Table of mean nearest-neighbour distance, density, band gap and density of states near the Fermi level for crystals that contain lithium

The mean nearest-neighbour distance, density, band gap and density of states near the Fermi level listed here for 11 crystals that contain lithium are calculated values (PBE, Quantum ESPRESSO). Measured band gaps are usually larger than those calculated with PBE.

| crystal | mean nearest-neighbour distance (Å) | density (g/cm³) | band gap (eV) | DOS within 0.2 eV of the Fermi level (states/eV per atom) |
|---|---|---|---|---|
| LiCo3C (Pm-3m) | 2.0120 | 6.33 | 0.0 | 1.003 |
| Li2NCl (P-6m2) | 2.1341 | 1.98 | 0.0 | 0.155 |
| LiCrRu2 (Heusler) | 2.5253 | 8.74 | 0.0 | 0.817 |
| LiCuAu (Imma) | 2.6692 | 9.03 | 0.0 | 0.297 |
| LiCuAg (Imma) | 2.6745 | 5.95 | 0.0 | 0.311 |
| LiInSe (P4/mmm) | 2.6885 | 4.29 | 0.0 | 0.362 |
| Li3Al2 (R-3m) | 2.7275 | 1.54 | 0.0 | 0.195 |
| Li3Ag (P6_3/mmc) | 2.8138 | 3.13 | 0.0 | 0.370 |
| LiLaAg (P-6m2) | 2.9502 | 5.63 | 0.0 | 0.963 |
| LiMg (CsCl type) | 2.9726 | 1.28 | 0.0 | 0.418 |
| Ca2LiMg (Heusler) | 3.4436 | 1.47 | 0.0 | 1.101 |

Crystals with a higher density tend to have a smaller mean nearest-neighbour distance. Not every pair fits. Although the density of LiCuAg is higher than that of Li2NCl (5.95 g/cm³, 1.98 g/cm³), its mean nearest-neighbour distance, 2.6745 Å, is larger than the 2.1341 Å of Li2NCl. Of all entries, LiCuAu reaches the highest density, 9.03 g/cm³, while LiMg has the lowest density, 1.28 g/cm³.